Below are 12 crystals that contain copper with their density and density of states near the Fermi level, calculated with r2SCAN using VASP.

| crystal | density (g/cm³) | DOS within 0.2 eV of the Fermi level (states/eV per atom) |
|---|---|---|
| MnCu2SnTe4 (I-42m) | 5.7 | 0.08 |
| CdCu2PbTe4 (I-42m) | 6.4 | 0.21 |
| ZnCuO2 (I4_1/amd) | 7.0 | 0.21 |
| ThCu2Sn2 (P4/nmm) | 9.5 | 0.25 |
| MgAl2Cu (Cmcm) | 3.6 | 0.27 |
| AlCu6Bi (Pmm2) | 9.1 | 0.27 |
| Cu6Pt (R-3m) | 11.1 | 0.31 |
| Cu3AsSe4 (P-43m) | 5.6 | 0.36 |
| MgCd2CuS4 (P3m1) | 4.0 | 0.41 |
| AlCuRu (Imma) | 8.2 | 0.53 |
| ZrNiCu (P-62m) | 8.0 | 0.70 |
| CuPtO2 (R-3m) | 10.9 | 0.83 |

The density of states near the Fermi level does not follow the density in any clear way. The highest density of states near the Fermi level belongs to CuPtO2 (0.83 states/eV per atom), the lowest density of states near the Fermi level to MnCu2SnTe4 (0.08 states/eV per atom). The density of Cu6Pt (11.1 g/cm³) is close to that of CuPtO2 (10.9 g/cm³). Their density of states near the Fermi level, however, differs clearly, at 0.31 states/eV per atom against 0.83 states/eV per atom.